### Results for crystals that contain tellurium: volume per atom and effective electron mass

This table collects volume per atom and effective electron mass for 12 crystals that contain tellurium, all obtained from PBE calculations in GPAW.

```
crystal	volume per atom (Å³)	electron mass (mₑ)
RbKPd3Te4 (Fdd2)	32.0	0.5
TeSe2 (P4_32_12)	32.2	0.2
Cd5Pb3Te8 (Cm)	36.4	0.2
Ga4Au4TeSe6S (Amm2)	38.1	0.5
W2TeO9 (Cmmm)	15.1	0.4
SrLi3AlTe4 (P-43m)	31.8	0.3
Li8TeO3 (Pm-3m)	12.0	0.5
Cd8TeSe7 (P3m1)	30.3	0.1
Cd4TeS3 (Pmm2)	28.1	0.1
Zn6TeSO4 (Cm)	15.5	0.1
BaTe (rock salt)	44.3	0.4
TaCu3Te2S2 (Cmm2)	24.3	1.0
```

The volume per atom is largest for BaTe, at 44.3 Å³, and smallest for Li8TeO3, at 12.0 Å³. The data give no clear link between the volume per atom and the effective electron mass. Averaged over the 3 crystals that contain oxygen, the volume per atom is 14.2 Å³. Over the remaining crystals it is 33.1 Å³.